For 15 crystals of space group Cm I computed the band gap, density and mean nearest-neighbour distance with LDA in CP2K 2026.2, and the results are collected in the table below. Unlike the other columns, the mean atomic mass is simply worked out from the formula.

```json
[
  {"crystal": "Al2B3PN4", "band gap (eV)": 0.2, "density (g/cm³)": 2.69, "mean atomic mass (u)": 17, "mean nearest-neighbour distance (Å)": 1.53},
  {"crystal": "Si7SnC8", "band gap (eV)": 1.8, "density (g/cm³)": 4.00, "mean atomic mass (u)": 26, "mean nearest-neighbour distance (Å)": 1.88},
  {"crystal": "ZrTi3O8", "band gap (eV)": 2.8, "density (g/cm³)": 4.11, "mean atomic mass (u)": 30, "mean nearest-neighbour distance (Å)": 1.86},
  {"crystal": "Mg2Zn2CdO5", "band gap (eV)": 1.0, "density (g/cm³)": 5.00, "mean atomic mass (u)": 37, "mean nearest-neighbour distance (Å)": 1.98},
  {"crystal": "AlInO3", "band gap (eV)": 2.0, "density (g/cm³)": 5.85, "mean atomic mass (u)": 38, "mean nearest-neighbour distance (Å)": 1.88},
  {"crystal": "Si5GeSnC", "band gap (eV)": 0.0, "density (g/cm³)": 3.89, "mean atomic mass (u)": 43, "mean nearest-neighbour distance (Å)": 2.15},
  {"crystal": "Si6GeSn", "band gap (eV)": 0.4, "density (g/cm³)": 3.52, "mean atomic mass (u)": 45, "mean nearest-neighbour distance (Å)": 2.36},
  {"crystal": "Si5Ge2Sn", "band gap (eV)": 0.3, "density (g/cm³)": 3.90, "mean atomic mass (u)": 51, "mean nearest-neighbour distance (Å)": 2.37},
  {"crystal": "Si2Sn", "band gap (eV)": 0.3, "density (g/cm³)": 4.11, "mean atomic mass (u)": 58, "mean nearest-neighbour distance (Å)": 2.40},
  {"crystal": "Sb6Se5C5", "band gap (eV)": 0.0, "density (g/cm³)": 5.87, "mean atomic mass (u)": 74, "mean nearest-neighbour distance (Å)": 2.15},
  {"crystal": "AlGa2InSe6", "band gap (eV)": 0.7, "density (g/cm³)": 5.50, "mean atomic mass (u)": 76, "mean nearest-neighbour distance (Å)": 2.45},
  {"crystal": "AlGaBSb3", "band gap (eV)": 0.0, "density (g/cm³)": 5.59, "mean atomic mass (u)": 79, "mean nearest-neighbour distance (Å)": 2.34},
  {"crystal": "Cd3SeS2", "band gap (eV)": 0.7, "density (g/cm³)": 5.23, "mean atomic mass (u)": 80, "mean nearest-neighbour distance (Å)": 2.53},
  {"crystal": "Ga3In3SbAs5", "band gap (eV)": 0.0, "density (g/cm³)": 5.63, "mean atomic mass (u)": 87, "mean nearest-neighbour distance (Å)": 2.50},
  {"crystal": "Si3Ge6SnPb2", "band gap (eV)": 0.0, "density (g/cm³)": 6.01, "mean atomic mass (u)": 88, "mean nearest-neighbour distance (Å)": 2.46}
]
```

On the whole, a higher mean atomic mass goes along with a higher density in this set. The trend breaks for Si6GeSn relative to ZrTi3O8, where a higher mean atomic mass (45 u rather than 30 u) comes with a density that is lower, namely 3.52 g/cm³ rather than 4.11 g/cm³. Although its atoms are heavier, Si6GeSn is the less dense of the two because they take up more room, with a volume per atom of 21.20 Å³ against 12.21 Å³ for ZrTi3O8. Since density is mean atomic mass divided by volume per atom, the larger volume accounts for it. Averaged over the 3 entries that contain antimony, the density is 5.70 g/cm³, while the remaining crystals average 4.48 g/cm³. As with any calculation of this kind, it remains open whether all of these crystals can be made, and some of them exist only on paper.